### Net spin moment per atom, Fermi velocity and volume per atom for a set of crystals of three elements

Using r2SCAN as implemented in the unnamed code, the net spin moment per atom, Fermi velocity and volume per atom of 12 crystals of three elements were calculated. The results are shown below. The mean atomic mass is included for comparison. It follows from the formula and was not calculated.

| crystal | structure | net moment per atom (μB) | mean atomic mass (u) | mean Fermi velocity (×10⁵ m/s) | volume per atom (Å³) |
|---|---|---|---|---|---|
| LiVS2 | P-3m1 | 0.5 | 30.5 | 1.1 | 15.941 |
| ZnCuO2 | P-4m2 | 0.2 | 40.2 | 2.3 | 11.539 |
| ZrCrN2 | P4/mmm | 0.8 | 42.8 | 6.0 | 10.898 |
| SrFeO2 | P4/mmm | 1.0 | 43.9 | 1.4 | 13.653 |
| NiAgO2 | R-3m | 0.2 | 49.6 | 2.6 | 11.315 |
| ZnFeCo2 | Heusler | 1.4 | 59.8 | 3.0 | 11.385 |
| MnNi2Ge | Heusler | 1.1 | 61.2 | 5.1 | 11.989 |
| NiAuO2 | R-3m | 0.3 | 71.9 | 3.1 | 11.387 |
| MnCuSb | half-Heusler | 1.6 | 80.1 | 6.3 | 18.827 |
| Fe2PtSi | F-43m | 1.4 | 83.7 | 5.9 | 12.696 |
| MnPtSn | half-Heusler | 1.3 | 122.9 | 6.8 | 19.923 |
| DyPtBi | half-Heusler | 1.6 | 188.9 | 0.5 | 25.241 |

Averaged over the 4 crystals that contain oxygen, the net spin moment per atom is 0.4 μB, compared with 1.2 μB for the rest. The net spin moment per atom and the mean atomic mass tend to rise together: a larger net spin moment per atom usually comes with a higher mean atomic mass.

Not every pair follows the pattern. For SrFeO2 and NiAuO2, the net spin moments per atom are 1.0 μB and 0.3 μB, so SrFeO2 has the larger net spin moment per atom, yet the mean atomic masses are 43.9 u and 71.9 u, and the mean atomic mass of SrFeO2 is the lower one. A further case of this kind is LiVS2 compared with NiAgO2. Although LiVS2 has the larger net spin moment per atom of the two, at 0.5 μB against 0.2 μB, its mean atomic mass is lower, at 30.5 u against 49.6 u.